This table covers 18 crystals of space group R-3m. Their volume per atom, elastic constant C33 and Young's modulus were calculated with PBEsol using the unnamed plane-wave code.

```
crystal     volume per atom (Å³)  C33 (GPa)  Young's modulus (GPa)
K4PBr                       39.5       13.1                     15
Ca3La3CdPb                  31.3       67.2                     47
CsCrS2                      22.0      114.2                     90
SrHfP2                      21.9      149.6                    133
SiGe                        21.3      172.1                    137
Mg2SeS                      18.8      134.8                    119
Sc4GaPt3                    17.6      205.2                    106
Ta6Al7                      15.9      316.4                    249
TaNb3P4                     15.8      251.7                    227
Al4CoIr2                    14.2      278.2                    199
InCuO2                      13.6      337.9                    102
NiAg                        13.6      270.0                    161
Ta2CS                       13.5      367.1                    271
MgHgO2                      13.3      411.5                     81
GaIn4N5                     11.9      369.4                    226
Ta3Al4C6                    11.1      428.6                    366
Sc2AlInN4                   10.8      423.3                    312
TiW2B6                       8.6      414.4                    462
```

- In this set the elastic constant C33 is highest for Ta3Al4C6 (428.6 GPa) and lowest for K4PBr (13.1 GPa).
- In most cases, a crystal whose elastic constant C33 is higher has a smaller volume per atom.
- Compared with NiAg, Ta6Al7 has a higher elastic constant C33, 316.4 GPa against 270.0 GPa. Even so, its volume per atom of 15.9 Å³ is larger than that of NiAg, 13.6 Å³.
- Split by whether they contain phosphorus, the crystals give mean elastic constants C33 of 138.1 GPa for the 3 that do and 287.4 GPa for the others.